This table covers 10 point defects in crystals that contain aluminium. Its columns give the defect formation energy and maximum shift of a host atom. The numbers come from PBE calculations run in VASP 6.6.1.

| crystal | crystal structure | defect | defect formation energy (eV) | max. shift of a host atom (Å) |
|---|---|---|---|---|
| LiAlW2O8 | P2 | Al interstitial, cell of 25 atoms | −0.90 | 2.217 |
| AlInSbN | R3m | Al interstitial, cell of 29 atoms | 0.12 | 1.657 |
| LaYAl2O6 | R32 | Al-on-La antisite, cell of 40 atoms | 4.48 | 0.501 |
| Al6GaAs7 | R3m | As vacancy (site 6 of 7), cell of 41 atoms | 3.94 | 0.456 |
| Al2O3 | C2/m | Al vacancy (6-fold site), cell of 29 atoms | 12.17 | 0.369 |
| ZrHfAl4C5 | R3m | Al vacancy (site 4 of 4), cell of 32 atoms | 5.59 | 0.147 |
| Al2GaSb3 | P3m1 | Ga-on-Sb antisite (next to 1 Al and 3 Ga), cell of 24 atoms | 1.23 | 0.142 |
| Al2PtIr | P4/mmm | Al-on-Pt antisite, cell of 32 atoms | 1.94 | 0.124 |
| LuAl8Cu4 | I4/mmm | Al vacancy (14-fold site), cell of 25 atoms | 0.77 | 0.091 |
| Al3CoPtRh | P4mm | Pt-on-Co antisite, cell of 24 atoms | −0.53 | 0.079 |

Which crystal has the highest defect formation energy? The answer is the Al vacancy in Al2O3, with 12.17 eV. The lowest defect formation energy is found for the Al interstitial in LiAlW2O8, with −0.90 eV. The maximum shift of a host atom does not rise or fall in any clear way with the defect formation energy. For these crystals, the two seem unrelated. The table contains 3 crystals that contain oxygen. For these, the mean defect formation energy comes to 5.25 eV. For all others it comes to 1.87 eV.

We treat only neutral defects. The defect energies are given for exchange of atoms with the pure elements.